Table of density and volume per atom for crystals of space group P3m1 that contain sulfur

The table lists the density and volume per atom of 14 crystals of space group P3m1 that contain sulfur, calculated with rVV10 in the unnamed code.

| crystal | density (g/cm³) | volume per atom (Å³) |
|---|---|---|
| Au8WSe6S | 9.38 | 25.1 |
| Sn4TeS7 | 4.68 | 24.4 |
| ZrHfSe2S2 | 5.58 | 24.4 |
| Ta2W2Te5S3 | 8.42 | 24.1 |
| Zr3TiSe3S5 | 4.26 | 23.3 |
| ScGeSnSbS5 | 4.12 | 23.2 |
| GeSnSeS3 | 4.44 | 22.8 |
| GaGeSnSbS5 | 4.43 | 22.6 |
| VWTe2S2 | 6.89 | 22.3 |
| WMo3Te4S4 | 6.91 | 22.2 |
| ReMo3Te4S4 | 7.01 | 22.0 |
| WMoTeS3 | 6.86 | 20.3 |
| Ti3VSe2S6 | 3.77 | 20.0 |
| PdSeS | 6.17 | 19.5 |

- The volume per atom does not follow the density in any evident way in this table.
- To obtain the density in g/cm³, divide the mean atomic mass in u by the volume per atom in Å³ and multiply by 1.6605.
- In the table, Au8WSe6S has the largest volume per atom, at 25.1 Å³, and PdSeS has the smallest volume per atom, at 19.5 Å³.

Whether every crystal listed here can be made is not determined by these calculations, and some are known only as calculated structures.